Crystals of space group P3m1 and their calculated shear modulus, maximum zone-centre phonon frequency without LO shift and Debye temperature

We take 7 crystals of space group P3m1 and compare their shear modulus, maximum zone-centre phonon frequency without LO shift and Debye temperature, calculated with PET-OMAD-S using UPET.

```json
[
  {"crystal": "Al3In3P2N4", "shear modulus (GPa)": 42.74, "max. phonon at Γ, no LO shift (cm⁻¹)": 733.86, "elastic Debye temperature (K)": 400.0},
  {"crystal": "Ga3SbPN", "shear modulus (GPa)": 25.03, "max. phonon at Γ, no LO shift (cm⁻¹)": 543.02, "elastic Debye temperature (K)": 269.2},
  {"crystal": "BeGeBi2", "shear modulus (GPa)": 21.24, "max. phonon at Γ, no LO shift (cm⁻¹)": 444.56, "elastic Debye temperature (K)": 185.0},
  {"crystal": "Al2GaSbAs2", "shear modulus (GPa)": 32.71, "max. phonon at Γ, no LO shift (cm⁻¹)": 354.53, "elastic Debye temperature (K)": 306.9},
  {"crystal": "Al3Ga3Sb5As", "shear modulus (GPa)": 27.83, "max. phonon at Γ, no LO shift (cm⁻¹)": 346.03, "elastic Debye temperature (K)": 262.1},
  {"crystal": "Ca2Mg4Bi3Sb", "shear modulus (GPa)": 24.55, "max. phonon at Γ, no LO shift (cm⁻¹)": 237.39, "elastic Debye temperature (K)": 231.0},
  {"crystal": "GaIn2Sb3", "shear modulus (GPa)": 21.95, "max. phonon at Γ, no LO shift (cm⁻¹)": 201.12, "elastic Debye temperature (K)": 203.9}
]
```

As the Debye temperature goes up, the shear modulus mostly goes up with it. Take Ga3SbPN and Al3Ga3Sb5As: the Debye temperature is higher for Ga3SbPN (269.2 K against 262.1 K), but the shear modulus is lower (25.03 GPa against 27.83 GPa). Al3In3P2N4 has the highest shear modulus in the table, 42.74 GPa, while BeGeBi2 has the lowest, 21.24 GPa.